The table lists maximum gap near the Fermi level, distance to the site's neighbours and change in volume per atom for 10 point defects in crystals that contain sulfur, calculated at the HSE06 level with the unnamed code.

| crystal | crystal structure | defect | max. gap near the Fermi level (eV) | mean distance to neighbours (Å) | change in volume (%) |
|---|---|---|---|---|---|
| GeS2 | I-42d | 12.5% Te | 2.76 | 2.558 | 6.233 |
| Ag3AsS4 | Pmn2_1 | 25% Bi | 1.03 | 2.462 | 2.523 |
| Cd5S4O | I-4m2 | Te-doped, cell of 30 atoms | 1.52 | 2.762 | 2.219 |
| Cu3AsS4 | Pmn2_1 | Sb-doped, cell of 32 atoms | 0.39 | 2.531 | 2.203 |
| Sc2S3 | Fddd | Y-doped, cell of 40 atoms | 2.01 | 2.685 | 1.243 |
| ZnS | wurtzite | Ti-doped, cell of 36 atoms | 1.66 | 2.460 | 1.101 |
| AlAgS2 | P3m1 | 5.56% Ge | 1.34 | 2.502 | 0.360 |
| PtS | P4_2/mmc | Pd-doped, cell of 32 atoms | 1.51 | 2.327 | 0.065 |
| AgSbS | Pnma | P-doped, cell of 24 atoms | 0.34 | 2.447 | -0.456 |
| MgHgS2 | Cm | Cu-doped, cell of 32 atoms | 1.00 | 2.333 | -1.320 |

A larger change in volume per atom generally goes with a larger distance to the site's neighbours across these crystals. The tendency does not hold for Ag3AsS4 with 25% Bi and Y-doped Sc2S3. With a larger change in volume per atom (2.523 % against 1.243 %), Ag3AsS4 with 25% Bi still has a smaller distance to the site's neighbours (2.462 Å against 2.685 Å). The change in volume per atom ranges from -1.320 % for Cu-doped MgHgS2 to 6.233 % for GeS2 with 12.5% Te.